Calculated values of the band gaps are reported for 8 crystals of space group P3m1 that contain phosphorus. SIESTA 5.4.2 was used throughout, with AM05 as the method. The atomic positions and cell parameters had been optimized with PBE before these calculations were performed. The mean atomic mass was obtained from the formula and not from the calculations.

| crystal | mean atomic mass (u) | band gap (eV) |
|---|---|---|
| In3As2P | 88 | 0.000 |
| In3SbAsP | 95 | 0.000 |
| Ga3SbAsP | 73 | 0.000 |
| GaInP2 | 62 | 0.537 |
| B3SbAsP | 43 | 0.548 |
| Al3SbAsP | 51 | 0.594 |
| Al3AsP2 | 36 | 1.328 |
| Al2GaP3 | 36 | 1.522 |

No monotonic trend in the band gap is observed down the group in the series B3SbAsP 0.548 eV, Al3SbAsP 0.594 eV, Ga3SbAsP 0.000 eV, In3SbAsP 0.000 eV. In most cases, the band gap is smaller where the mean atomic mass is higher. This tendency does not hold for Al3SbAsP and B3SbAsP. Although Al3SbAsP has the higher mean atomic mass of the two (51 u against 43 u), its band gap, 0.594 eV, is larger than that of B3SbAsP, 0.548 eV.